For 7 films that contain nitrogen, the surface energy and electron affinity were calculated with PBE, using VASP. The values are collected below.

| crystal | crystal structure | film | surface energy (J/m²) | electron affinity (eV) |
|---|---|---|---|---|
| AlGa2In3N6(10-10) | P31m | 5.1 Å | 1.29 | 4.6 |
| Ga2InN3(010) | Imm2 | 15.0 Å | 1.57 | 5.0 |
| MgSiN2(11-20) | R3m | 9.3 Å | 0.87 | 3.2 |
| Y2ScInN4(100) | I4/mmm | 4.8 Å | 0.83 | 2.8 |
| ScAl2GaN4(110) | P4mm | 10.7 Å | 0.85 | 3.1 |
| AlGaIn2N4(010) | Cm | 8.4 Å | 1.41 | 4.5 |
| Sc4AlInN6(010) | Cmmm | 20.2 Å | 0.94 | 3.4 |

The electron affinity is largest for Ga2InN3(010) (5.0 eV) and smallest for Y2ScInN4(100) (2.8 eV). As a tendency, the crystals with the higher surface energies are also those with the larger electron affinities, with some exceptions.

Compare AlGaIn2N4(010) and AlGa2In3N6(10-10): the surface energy is 1.41 J/m² for AlGaIn2N4(010) and 1.29 J/m² for AlGa2In3N6(10-10), while the electron affinity is 4.5 eV and 4.6 eV. So here the higher surface energy goes with the smaller electron affinity. Split by whether they contain scandium, the crystals give mean electron affinities of 3.1 eV (the 3 that do) and 4.3 eV (the rest).